Density, maximum zone-centre phonon frequency without LO shift and volume per atom of crystals that contain lead

Using UPET 0.3.1 with PET-OMat-S, I obtained density, maximum zone-centre phonon frequency without LO shift and volume per atom for 15 crystals that contain lead. These are listed in the table.

| crystal | structure | density (g/cm³) | max. phonon at Γ, no LO shift (cm⁻¹) | volume per atom (Å³) |
|---|---|---|---|---|
| SnPb7 | P3m1 | 7.640 | 129 | 42.63 |
| GePb7 | P-43m | 7.764 | 155 | 40.72 |
| MgPb5Te3Se3 | P3m1 | 5.776 | 244 | 40.25 |
| GePbI4 | C2/m | 5.531 | 90 | 39.40 |
| ZnPb2Te2S | P3m1 | 5.894 | 217 | 36.01 |
| Hf3PbSe8 | Cmmm | 6.802 | 227 | 27.96 |
| Zn3Pb2SeS4 | Imm2 | 5.195 | 289 | 26.14 |
| Cu2GePbSe4 | I-4 | 5.760 | 220 | 26.05 |
| MgPb4SeS4 | Cm | 6.811 | 231 | 25.85 |
| Zn4Pb4SeS7 | Cm | 5.784 | 323 | 25.01 |
| BaNi2GePb | I4mm | 7.781 | 245 | 22.81 |
| VPbSbN | P3m1 | 7.904 | 523 | 20.69 |
| SnPbBi2O6 | P4/mmm | 8.364 | 557 | 16.67 |
| LiAuPbN2 | P-4m2 | 9.351 | 412 | 15.60 |
| CdFe4PbB4 | Cmmm | 8.646 | 890 | 11.26 |

The largest value of volume per atom in this set, 42.63 Å³, is that of SnPb7. The smallest, 11.26 Å³, is that of CdFe4PbB4. Crystals with a larger volume per atom mostly have a lower maximum zone-centre phonon frequency without LO shift. MgPb5Te3Se3 and Cu2GePbSe4 are an exception. MgPb5Te3Se3 has the larger volume per atom (40.25 Å³ against 26.05 Å³). Yet its maximum zone-centre phonon frequency without LO shift is higher, at 244 cm⁻¹ against 220 cm⁻¹. Comparing GePb7 with GePbI4 gives another exception. GePb7 has the larger volume per atom, 40.72 Å³ compared with 39.40 Å³. Its maximum zone-centre phonon frequency without LO shift, however, is higher, with 155 cm⁻¹ for GePb7 and 90 cm⁻¹ for GePbI4.